**Results for crystals of space group Aem2 that contain sulfur: band gaps**

Calculated band gaps are given for 6 crystals of space group Aem2 that contain sulfur. The calculations used PBE and were run in GPAW 26.7.0. The mean atomic mass is not a calculated quantity. It follows directly from the chemical formula. As usual for PBE, the calculated band gaps are expected to be smaller than measured values.

<table>
<tr><th>crystal</th><th>mean atomic mass (u)</th><th>band gap (eV)</th></tr>
<tr><td>ZnGa2S4</td><td>47.58</td><td>1.850</td></tr>
<tr><td>Ta3S2</td><td>121.39</td><td>0.000</td></tr>
<tr><td>MgCdHg2Te3S</td><td>119.09</td><td>0.196</td></tr>
<tr><td>AlGaAg2S4</td><td>55.09</td><td>0.356</td></tr>
<tr><td>GaCuSeS</td><td>61.08</td><td>0.000</td></tr>
<tr><td>Li3PSeS3</td><td>28.37</td><td>2.395</td></tr>
</table>

Crystals with a larger band gap tend to have a lower mean atomic mass, though not in every case. The tendency does not hold for MgCdHg2Te3S compared with GaCuSeS. With a larger band gap (0.196 eV, against 0.000 eV for GaCuSeS), MgCdHg2Te3S has a higher mean atomic mass, 119.09 u against 61.08 u.